# Point defects in crystals that contain yttrium: calculated maximum shift of a host atom and maximum gap near the Fermi level

Calculations with PBEsol in the unnamed code have given us the maximum shift of a host atom and maximum gap near the Fermi level of 10 point defects in crystals that contain yttrium, which are set out in the table below.

| crystal | crystal structure | defect | max. shift of a host atom (Å) | max. gap near the Fermi level (eV) |
|---|---|---|---|---|
| YN | P6_3/mmc | N vacancy, cell of 47 atoms | 0.099 | 0.5 |
| YSc2Ga2N5 | R-3m | H interstitial, cell of 31 atoms | 0.277 | 1.0 |
| Y3ScAl4In4N12 | P3m1 | Y-on-In antisite (site 1 of 2), cell of 24 atoms | 0.080 | 1.4 |
| YNbGe2O8 | I-4 | Ge vacancy (site 1 of 2), cell of 23 atoms | 0.167 | 2.5 |
| Y2TaNbO8 | C2 | O vacancy (site 1 of 4), cell of 23 atoms | 0.088 | 2.5 |
| Y2Hf2O7 | C2/m | O vacancy (2-fold site), cell of 32 atoms | 0.169 | 2.5 |
| LaYTa2O8 | C2 | Ta vacancy (site 1 of 2), cell of 23 atoms | 1.841 | 3.0 |
| YGaO3 | R32 | Ga vacancy, cell of 39 atoms | 1.155 | 3.3 |
| Y2Sc4O9 | R3 | Y vacancy (7-fold site), cell of 59 atoms | 0.646 | 3.6 |
| La5YO9 | Cm | La vacancy (site 1 of 5), cell of 44 atoms | 0.953 | 3.9 |

As the maximum shift of a host atom becomes larger, the maximum gap near the Fermi level generally becomes larger as well, though a few crystals may depart from this pattern. Against this trend, the H interstitial in YSc2Ga2N5 combines a larger maximum shift of a host atom than the O vacancy in Y2TaNbO8 (0.277 Å versus 0.088 Å) with a maximum gap near the Fermi level that is smaller (1.0 eV versus 2.5 eV). For the rest of the table the mean maximum shift of a host atom is 0.152 Å, whereas for the 7 crystals that contain oxygen it is 0.717 Å.